## Screening crystals that contain nitrogen by volume per atom, density and formation energy

Here we give the volume per atom, density and formation energy for 10 crystals that contain nitrogen. These are calculated values, obtained with PET-OMat-S in UPET. Mean atomic masses were not computed in this study but derived from the formulas.

<table>
<tr><th>crystal</th><th>volume per atom (Å³)</th><th>density (g/cm³)</th><th>mean atomic mass (u)</th><th>formation energy (eV/atom)</th></tr>
<tr><td>AlWN2 (Pmm2)</td><td>9.69</td><td>10.2</td><td>59.71</td><td>−0.38</td></tr>
<tr><td>ScAlN2 (P-3m1)</td><td>9.99</td><td>4.2</td><td>24.99</td><td>−1.54</td></tr>
<tr><td>Sc3GaN4 (Fmmm)</td><td>11.20</td><td>4.8</td><td>32.58</td><td>−1.45</td></tr>
<tr><td>Sc3AlInN5 (Cm)</td><td>11.27</td><td>5.1</td><td>34.67</td><td>−1.29</td></tr>
<tr><td>ScAlIn2N4 (I-4m2)</td><td>11.63</td><td>6.4</td><td>44.70</td><td>−0.54</td></tr>
<tr><td>Sc7InN8 (R-3m)</td><td>11.72</td><td>4.8</td><td>33.85</td><td>−1.68</td></tr>
<tr><td>Zn2SiSnN4 (Pc)</td><td>12.17</td><td>5.7</td><td>41.70</td><td>−0.41</td></tr>
<tr><td>Hf2CrWN2 (P4mm)</td><td>12.63</td><td>13.6</td><td>103.47</td><td>−1.14</td></tr>
<tr><td>Sc2GaInN4 (P3m1)</td><td>14.26</td><td>4.8</td><td>41.31</td><td>−0.93</td></tr>
<tr><td>LuCuNCl (P3m1)</td><td>17.57</td><td>6.8</td><td>71.99</td><td>−1.14</td></tr>
</table>

In this set, a higher mean atomic mass generally comes with a higher density, although the relation is not strict. The trend has exceptions. Sc2GaInN4 has a higher mean atomic mass than Sc3AlInN5 (41.31 u against 34.67 u), yet its density, 4.8 g/cm³, is lower than that of Sc3AlInN5, 5.1 g/cm³. Although its atoms are heavier, Sc2GaInN4 is the less dense of the two because they take up more room, 14.26 Å³ per atom against 11.27 Å³ for Sc3AlInN5. Hf2CrWN2 has the highest density in the set, at 13.6 g/cm³, while the lowest density belongs to ScAlN2, at 4.2 g/cm³.